# Crystals that contain nickel: Fermi velocity and mean nearest-neighbour distance

This table gives Fermi velocity and mean nearest-neighbour distance for 12 crystals that contain nickel. None of these values are measured. They come from LDA calculations carried out in ABINIT.

```
crystal	structure	mean Fermi velocity (×10⁵ m/s)	mean nearest-neighbour distance (Å)
NiIr3	P-6m2	3.52	2.5740
ZrGaNi2	Heusler	3.26	2.5865
ZrAlNi2	Heusler	3.42	2.5972
HfNi2Sn	Heusler	4.10	2.6496
TaNbNi2	P4/mmm	4.01	2.6469
ZrInNi2	Heusler	3.34	2.6706
InNiSb	half-Heusler	7.69	2.6523
NiCuSb2	P-3m1	7.45	2.5410
InNiSn	half-Heusler	9.57	2.6299
InNiBi	half-Heusler	7.90	2.7176
MgNiBi	half-Heusler	7.03	2.6470
NiCu3	P-6m2	5.40	2.4556
```

Knowing the Fermi velocity of a crystal in this table tells you little about its mean nearest-neighbour distance.